Results for crystals of space group C2 that contain germanium: mean nearest-neighbour distance, Debye temperature, Young's modulus and longitudinal speed of sound

This table summarises the mean nearest-neighbour distance, Debye temperature, Young's modulus and longitudinal speed of sound of 10 crystals of space group C2 that contain germanium. Each value comes from a PET-OMAD-S calculation run in UPET.

\begin{tabular}{lrrrr}
\hline
crystal & mean nearest-neighbour distance (Å) & elastic Debye temperature (K) & Young's modulus (GPa) & longitudinal speed of sound (km/s) \\
\hline
Mg2Ge2SbAs2P & 2.4447 & 263.6 & 58 & 4.50 \\
Cd2SiGeAs2P2 & 2.3708 & 298.9 & 83 & 4.77 \\
TaSi5Ge6 & 2.4134 & 284.4 & 73 & 4.85 \\
Hf2SiGe3 & 2.6920 & 372.1 & 203 & 4.86 \\
Zn2Cu4SiGeS8 & 2.2303 & 362.9 & 92 & 5.52 \\
TiTaSi3Ge & 2.5481 & 526.2 & 270 & 6.41 \\
TiMoSi2Ge2 & 2.5503 & 537.2 & 256 & 6.62 \\
Ti2WSi5Ge & 2.5242 & 570.9 & 276 & 6.88 \\
Si11Ge & 2.3543 & 530.8 & 125 & 7.64 \\
Si3GeSnC3 & 1.9865 & 623.5 & 237 & 7.65 \\
\hline
\end{tabular}

The Debye temperature ranges from 263.6 K for Mg2Ge2SbAs2P to 623.5 K for Si3GeSnC3. Crystals with a higher longitudinal speed of sound generally have a higher Debye temperature as well, although the trend is not without exceptions. Compare TaSi5Ge6 with Cd2SiGeAs2P2: the former has the higher longitudinal speed of sound, at 4.85 km/s against 4.77 km/s, but its Debye temperature of 284.4 K is lower than the 298.9 K of Cd2SiGeAs2P2. For the 3 entries that contain titanium, the mean Debye temperature comes to 544.8 K. For all other entries it is 390.9 K.